Mean nearest-neighbour distance and density computed for a set of crystals of 5 elements

For 12 crystals of 5 elements, the mean nearest-neighbour distance and density were calculated with MACE-MPA-0 in MACE 0.3.16 and are given in the table. The mean atomic mass column is derived from the formula, not from the calculations.

```
crystal        structure  mean nearest-neighbour distance (Å)  mean atomic mass (u)  density (g/cm³)
ZnCu2GeSe2S2          C2                                2.338                  60.9              4.9
GeSnSb2TeSe4          Cm                                2.706                  97.6              5.3
SrCaHfAlO6         F-43m                                2.094                  42.9              5.8
AlGaIn2AsN3           Pm                                2.055                  55.4              5.8
ScAlGa6In4N12         Cm                                1.988                  46.6              5.9
ZnGa2In2CuO8          Pm                                2.004                  44.7              6.1
Zn2CdHg3Se3S3       P31m                                2.489                  98.2              6.2
LiNbAgBiO6            R3                                2.070                  51.3              6.6
SrLiLaHf3O9         P3m1                                2.115                  60.9              7.2
HfTi2Nb3C3N3          Cm                                2.155                  52.6              8.0
Ta4Nb4SiCN4         C222                                2.155                  85.1             10.9
TaNbW2C2N2          Pmm2                                2.198                  86.7             13.7
```

The mean atomic mass and the mean nearest-neighbour distance tend to rise together across the table. An exception appears when AlGaIn2AsN3 is compared with SrCaHfAlO6. With a mean atomic mass of 55.4 u against 42.9 u, AlGaIn2AsN3 has the higher mean atomic mass, while its mean nearest-neighbour distance (2.055 Å) is smaller than that of SrCaHfAlO6 (2.094 Å). The mean nearest-neighbour distance ranges from 1.988 Å for ScAlGa6In4N12 to 2.706 Å for GeSnSb2TeSe4.